Calculated minimum direct gaps of crystals that contain titanium

Calculations with LDA in GPAW provided the minimum direct gaps of 18 crystals that contain titanium, which are summarized in the table below. Structural relaxation had been done separately, with PBEsol, prior to the calculations reported here. The mean atomic mass requires no calculation of the crystal. It is obtained from the formula alone.

```
crystal,structure,minimum direct gap (eV),mean atomic mass (u)
TiSn3S8,R-3m,0.36,55
TiSi3C4,P3m1,1.37,23
Sr2TiPbO6,P4mm,1.43,53
BaTiO3,P6_3/mmc,1.59,47
TiSi3O8,Cmmm,1.67,22
TiO2,rutile,1.71,27
TiPtGe,half-Heusler,1.77,105
SrTi2PbO6,Fm-3m,1.91,49
BaSrTi2O6,Imm2,1.93,42
KLaTi2O6,Amm2,2.01,37
ZrTiSnPbO6,Imm2,2.13,56
HfTi2Pb3O9,Pm,2.16,69
TiO2,P2_1/c,2.24,27
Sr2TiSnO6,P4/mmm,2.30,44
HfTiO4,P-42_1m,2.42,48
Sr3HfTi2O9,P-3m1,2.43,45
BaSrHfTiO6,I-4,2.52,55
Ti3GeO8,R3m,3.50,29
```

The largest minimum direct gap in the table belongs to Ti3GeO8, at 3.50 eV, and the smallest to TiSn3S8, at 0.36 eV. No clear connection between the minimum direct gap and the mean atomic mass can be seen in these data. Crystals that contain oxygen, of which there are 15, show a mean minimum direct gap of 2.13 eV, while the other crystals average 1.17 eV.